The following table collects the calculated Fermi velocity and density of states near the Fermi level of 8 elemental crystals. The calculations were carried out in VASP at the optB86b-vdW level. The crystal structures had previously been relaxed with PBEsol.

| crystal | mean Fermi velocity (×10⁵ m/s) | DOS within 0.2 eV of the Fermi level (states/eV per atom) |
|---|---|---|
| Pd (fcc) | 2.9 | 2.12 |
| Nb (bcc) | 5.7 | 1.51 |
| Hf (fcc) | 4.8 | 1.44 |
| Ru (fcc) | 7.0 | 1.05 |
| Ir (fcc) | 7.9 | 0.92 |
| Sn (I4_1/amd) | 12.9 | 0.47 |
| W (bcc) | 8.3 | 0.46 |
| Al (I4/mmm) | 14.5 | 0.41 |

The Fermi velocity and the density of states near the Fermi level tend to move in opposite directions across the table. The tendency does not hold for Nb and Hf. With a Fermi velocity of 5.7 ×10⁵ m/s, Nb exceeds Hf (4.8 ×10⁵ m/s), but the density of states near the Fermi level of Nb, 1.51 states/eV per atom, is higher than that of Hf, 1.44 states/eV per atom.